**Formation energy and mean nearest-neighbour distance, calculated for crystals of space group Fm-3m**

This table holds calculated formation energy and mean nearest-neighbour distance for 10 crystals of space group Fm-3m. The method was PET-OMat-S, and the program was UPET. Unlike the other columns, mean atomic mass is taken from the formula, not calculated.

```
crystal    formation energy (eV/atom)  mean atomic mass (u)  mean nearest-neighbour distance (Å)
ZrC12                          2.1439                  18.1                                1.515
YB12                          −0.2251                  16.8                                1.800
MgZnAg2H6                      0.4005                  31.1                                1.978
K2NaAlH6                      −0.2695                  13.4                                2.050
Ni3Sb                         −0.0987                  74.5                                2.561
Rb2TiCl6                      −2.0026                  47.9                                2.644
Ba2BiSbS6                     −0.8602                  79.8                                2.754
K2LiSbI6                      −1.0361                  96.8                                3.228
Rb2LiSbI6                     −1.0772                 106.1                                3.249
Cs2LiSbI6                     −1.1331                 115.6                                3.278
```

Where the mean nearest-neighbour distance is larger, the mean atomic mass is mostly higher too. The tendency fails for K2NaAlH6 and ZrC12: mean nearest-neighbour distance 2.050 Å against 1.515 Å, mean atomic mass 13.4 u against 18.1 u. The crystal with the larger mean nearest-neighbour distance, K2NaAlH6, has the lower mean atomic mass. The mean nearest-neighbour distance rises at every step of K2LiSbI6 3.228 Å, Rb2LiSbI6 3.249 Å, Cs2LiSbI6 3.278 Å, where a single element is replaced by the next one down its group. Of all entries, Cs2LiSbI6 has the largest mean nearest-neighbour distance (3.278 Å) and ZrC12 the smallest (1.515 Å).